## Calculated values of volume per atom and density for crystals with the half-Heusler structure

I computed the volume per atom and density of 8 crystals with the half-Heusler structure at the PBE level with SIESTA 5.4.2, and the table below summarizes the values. The mean atomic mass in the table is not a result of the calculations but follows directly from the chemical formula.

```
crystal  volume per atom (Å³)  mean atomic mass (u)  density (g/cm³)
CaMgGe                 26.326                  45.7             2.88
LiCdP                  19.168                  50.1             4.34
VCoSi                  13.297                  46.0             5.74
NiSiGe                 14.832                  53.1             5.95
PdSiAs                 18.498                  69.8             6.27
HfPdSn                 23.557                 134.5             9.48
TiPtSn                 20.238                 120.6             9.89
HfNiPb                 19.943                 148.1            12.33
```

Within this set, the mean atomic mass and the volume per atom vary without any evident connection. Separating the 3 crystals that contain silicon from the rest gives mean volumes per atom of 15.542 Å³ and 21.846 Å³, respectively.